Shear modulus and Poisson's ratio of crystals of space group P-1

We look at 7 crystals of space group P-1. The table gives their shear modulus and Poisson's ratio. The values were calculated in the unnamed code with rVV10. The mean atomic mass does not come from the calculations. It is found from the formula alone.

| crystal | shear modulus (GPa) | mean atomic mass (u) | Poisson's ratio |
|---|---|---|---|
| H16C11S2 | 4.47 | 7.32 | 0.3592 |
| PH13C16O2 | 5.65 | 8.38 | 0.3325 |
| SnH22C16Br6N2F2 | 3.48 | 17.93 | 0.3751 |
| TeH2C10O2F4 | 5.19 | 18.83 | 0.3508 |
| V2O5 | 28.07 | 25.98 | 0.3146 |
| H2C9S2I2N2 | 7.36 | 26.83 | 0.3152 |
| HgH4C3I2N | 4.85 | 46.22 | 0.3252 |

The Poisson's ratio and the shear modulus mostly move in opposite ways. A crystal with a higher Poisson's ratio usually has a lower shear modulus. Compare PH13C16O2 and HgH4C3I2N. The Poisson's ratio is higher for PH13C16O2, 0.3325 against 0.3252. Still, the shear modulus of PH13C16O2 is higher, 5.65 GPa against 4.85 GPa. 3 crystals in the table contain oxygen. Their mean shear modulus is 12.97 GPa. The other crystals have a mean shear modulus of 5.04 GPa. V2O5 and H2C9S2I2N2 have nearly the same Poisson's ratio, 0.3146 and 0.3152. Their shear modulus differs clearly: 28.07 GPa against 7.36 GPa.

These calculations do not show whether all of these crystals can be made. Some exist only on paper.